## Table of formation energy, band gap and lattice parameter a for crystals of space group F-43m

The table below lists the formation energy, band gap and lattice parameter a of 11 crystals of space group F-43m, all calculated with mBEEF in VASP 6.6.1.

```
crystal     formation energy (eV/atom)  band gap (eV)  a (Å)
NbRuMo2                         −0.058            0.0  6.267
TiNbMo2                         −0.059            0.0  6.336
NbWMo2                          −0.079            0.0  6.328
NbVMo2                          −0.095            0.0  6.254
HfTlIrRu                        −0.332            0.0  6.427
HfInIrRu                        −0.681            0.0  6.381
HfAlIrRu                        −1.101            0.3  6.193
BaSrZrPdO6                      −2.669            1.7  8.131
TiSiO4                          −3.198            4.6  7.851
ZrSiO4                          −3.347            5.2  8.209
HfSiO4                          −3.389            5.1  8.145
```

ZrSiO4 has the largest lattice parameter a here, 8.209 Å, while HfAlIrRu has the smallest lattice parameter a, 6.193 Å. The lattice parameter a and the formation energy mostly move in opposite directions here. Not every pair fits. TiNbMo2 has a lattice parameter a of 6.336 Å and HfAlIrRu one of 6.193 Å, so the lattice parameter a of TiNbMo2 is larger, but the formation energy of TiNbMo2 is higher: −0.059 eV/atom, compared with −1.101 eV/atom for HfAlIrRu.